This table holds calculated band gaps for 10 crystals that contain sulfur. The calculations used G0W0@HSE06 and were run in VASP. The geometries come from a prior relaxation carried out with HSE06+D3. I did not calculate the mean atomic mass. It comes directly from the chemical formula.

| crystal | structure | mean atomic mass (u) | band gap (eV) |
|---|---|---|---|
| H4CSN2 | Pmc2_1 | 10 | 6.3 |
| H5C9SClO | P-1 | 12 | 3.3 |
| CSO | R3m | 20 | 9.1 |
| SF6 | Im-3m | 21 | 13.4 |
| CS2 | Pbcn | 25 | 6.3 |
| GaS | P6_3/mmc | 51 | 3.0 |
| ZrS2 | CdI2 type | 52 | 2.2 |
| Zr2SeS3 | P-3m1 | 60 | 1.7 |
| ZrSeS | P2/m | 67 | 1.4 |
| Zr2Se3S | P-3m1 | 75 | 1.3 |

- Where the band gap is larger, the mean atomic mass is mostly lower.
- Against this trend, SF6 has a mean atomic mass of 21 u, which is higher than the 10 u of H4CSN2, although its band gap of 13.4 eV is larger than the 6.3 eV of H4CSN2.
- Of the crystals in the table, SF6 has the largest band gap, at 13.4 eV, and Zr2Se3S has the smallest band gap, at 1.3 eV.